Films with (110) faces: electron affinity, minimum direct gap, ionisation energy and mean nearest-neighbour distance

The table lists the electron affinity, minimum direct gap, ionisation energy and mean nearest-neighbour distance of 13 films with (110) faces. All values were calculated with r2SCAN+D3(BJ) in the unnamed plane-wave code.

| crystal | crystal structure | film | electron affinity (eV) | minimum direct gap (eV) | ionisation energy (eV) | mean nearest-neighbour distance (Å) |
|---|---|---|---|---|---|---|
| ZnO(110) | P4_2/mnm | 5.9 Å | 4.6 | 1.941 | 6.577 | 1.867 |
| Mg2V2O7(110) | C2/m | 10.1 Å | 4.6 | 3.263 | 7.861 | 1.763 |
| GaAlP2(110) | I-42d | 3.9 Å | 3.7 | 2.568 | 6.054 | 2.278 |
| LiZnP(110) | half-Heusler | 6.1 Å | 3.4 | 1.617 | 4.317 | 2.406 |
| ThGeO4(110) | I4_1/amd | 12.8 Å | 3.1 | 4.188 | 7.329 | 1.853 |
| SrCaSbI(110) | P4/mmm | 13.2 Å | 3.0 | 0.710 | 3.662 | 3.184 |
| ZnCN2(110) | I-42d | 12.4 Å | 2.8 | 3.884 | 6.288 | 1.396 |
| Li2VO2F(110) | C2/m | 7.9 Å | 2.5 | 0.653 | 3.195 | 1.904 |
| Sr2SnO4(110) | Cmce | 13.0 Å | 2.5 | 3.013 | 5.466 | 2.137 |
| ScGa2N3(110) | – | 10 Å, Sc at the surface | 1.8 | 1.458 | 3.256 | 1.950 |
| HfO2(110) | P2_1/c | 10.8 Å | 1.7 | 4.418 | 6.106 | 2.030 |
| LaSO(110) | Cmce | 8.0 Å | 1.6 | 2.386 | 3.924 | 2.197 |
| Li2ClF(110) | P4/mmm | 11.8 Å | 0.6 | 7.304 | 7.842 | 2.134 |

The minimum direct gap generally increases with the ionisation energy. This holds for most, though not necessarily all, of the crystals. ZnO(110) and Sr2SnO4(110) run against this trend. ZnO(110) has the higher ionisation energy (6.577 eV against 5.466 eV). Yet its minimum direct gap is smaller, at 1.941 eV against 3.013 eV. The tendency also fails for Mg2V2O7(110) compared with HfO2(110). The ionisation energy is 7.861 eV for Mg2V2O7(110) and 6.106 eV for HfO2(110), so Mg2V2O7(110) has the higher ionisation energy. The minimum direct gap is 3.263 eV for Mg2V2O7(110) and 4.418 eV for HfO2(110), so that of Mg2V2O7(110) is smaller. Mg2V2O7(110) and Li2ClF(110) have nearly the same ionisation energy, at 7.861 eV and 7.842 eV. Their minimum direct gaps differ clearly, at 3.263 eV and 7.304 eV.